# Elastic constant C11, maximum zone-centre phonon frequency without LO shift, Debye temperature and elastic constant C44, computed for crystals of four elements

Here are 19 crystals of four elements, and for each one we've got the elastic constant C11, maximum zone-centre phonon frequency without LO shift, Debye temperature and elastic constant C44, computed with PBEsol using the unnamed code.

```
crystal	structure	C11 (GPa)	max. phonon at Γ, no LO shift (cm⁻¹)	elastic Debye temperature (K)	C44 (GPa)
HfTi2TaN4	I-4m2	689.46	593.39	637.99	136.65
Nb3Mo3C2N4	P-3m1	544.50	657.57	746.22	237.36
ZrHf2VN4	P3m1	498.61	658.36	549.48	105.10
SrCaTa2O6	P4/mmm	424.93	712.69	436.07	35.15
V3Ga2WC2	P3m1	357.36	708.72	556.96	156.42
YScIn2N4	R-3m	350.88	578.48	531.64	76.53
LaYGa2O6	P4/mmm	345.92	765.20	585.12	102.22
ZrTiZn2O6	R3	314.43	742.93	543.44	69.88
Li2NbSbO6	R-3	271.33	823.39	663.96	116.41
La2CoCuO6	R-3	251.28	604.48	407.52	60.01
AlGaPN	R3m	198.73	540.22	523.00	50.76
Al3CuAs2Se2	P-4m2	128.39	393.63	332.57	42.98
AlGaInAs3	P6_3mc	113.40	361.22	298.09	26.58
Al3Ga2InSb6	P3m1	88.96	317.17	248.01	21.61
Mg2Zn3TeSe4	R3m	84.09	334.10	228.07	11.95
Mg2Zn2TeSe3	R3m	79.09	332.52	233.87	14.91
Zn5HgTe5S	P3m1	76.59	307.91	204.87	17.94
Zn3CdTe3Se	P3m1	76.00	198.70	207.36	17.06
MgCd2HgSe4	I-42m	61.21	278.71	178.75	21.86
```

The range of Debye temperature runs from 178.75 K for MgCd2HgSe4 up to 746.22 K for Nb3Mo3C2N4. Roughly speaking, crystals with a higher elastic constant C44 tend to have a higher Debye temperature too.

MgCd2HgSe4 and Mg2Zn2TeSe3 don't follow the trend. The elastic constant C44 of MgCd2HgSe4 is 21.86 GPa, that of Mg2Zn2TeSe3 14.91 GPa, yet MgCd2HgSe4 has the lower Debye temperature: 178.75 K against 233.87 K. Of the crystals listed, 4 contain tellurium. Their Debye temperature averages 218.54 K, against 482.59 K for the remaining ones.